# Table of elastic constant C44, maximum zone-centre phonon frequency without LO shift and transverse speed of sound for crystals of space group P4/mmm that contain palladium

Below are the elastic constant C44, maximum zone-centre phonon frequency without LO shift and transverse speed of sound of 9 crystals of space group P4/mmm that contain palladium. These were computed, not measured. We used MACE-MPA-0 as run in MACE.

| crystal | C44 (GPa) | max. phonon at Γ, no LO shift (cm⁻¹) | transverse speed of sound (km/s) |
|---|---|---|---|
| NiPdSi4 | 15 | 304.19 | 2.1 |
| NaGa6Pd | 17 | 207.60 | 1.7 |
| Ti4CuPd | 27 | 241.04 | 1.9 |
| AuPd2Sn | 33 | 170.56 | 1.6 |
| MgTiPd2 | 53 | 249.21 | 1.9 |
| Fe2PdRu | 108 | 210.47 | 2.8 |
| MnNi6Pd | 118 | 242.59 | 3.1 |
| CoNi6Pd | 127 | 255.49 | 3.2 |
| FeCoNi5Pd | 131 | 251.11 | 3.3 |

The transverse speed of sound ranged from 1.6 km/s for AuPd2Sn to 3.3 km/s for FeCoNi5Pd. A higher elastic constant C44 generally went with a higher transverse speed of sound. This was a tendency, not a strict rule. Compare AuPd2Sn with NiPdSi4. The elastic constant C44 of AuPd2Sn was 33 GPa, that of NiPdSi4 was 15 GPa. The transverse speed of sound came to 1.6 km/s and 2.1 km/s. So the transverse speed of sound of AuPd2Sn was lower, against the tendency. Among the crystals that contain nickel, 4 in all, the transverse speed of sound averaged 2.9 km/s. The remaining crystals averaged 2.0 km/s.